Calculated elastic constant C13 and formation energy of crystals of three elements

We calculated the elastic constant C13 and formation energy of 7 crystals of three elements. The method was revPBE+D3(BJ), and the program was CP2K 2026.2.

| crystal | structure | C13 (GPa) | formation energy (eV/atom) |
|---|---|---|---|
| GePbAs2 | R3m | 2.42 | 0.196 |
| SiPbAs2 | R3m | 2.63 | 0.206 |
| In2SbP | R3m | 30.76 | −0.043 |
| Al3As2P | P3m1 | 41.98 | −0.437 |
| Al2AsP | R3m | 43.51 | −0.453 |
| As2Te2S | R3m | 43.58 | −0.074 |
| Cd5TeSe4 | I-4m2 | 43.83 | −0.457 |

In most cases, a crystal with a higher formation energy has a lower elastic constant C13. This is a tendency, not a law. GePbAs2 and SiPbAs2 are a counterexample. With 0.206 eV/atom against 0.196 eV/atom, SiPbAs2 has the higher formation energy. But its elastic constant C13 is higher: 2.63 GPa, against 2.42 GPa for GePbAs2.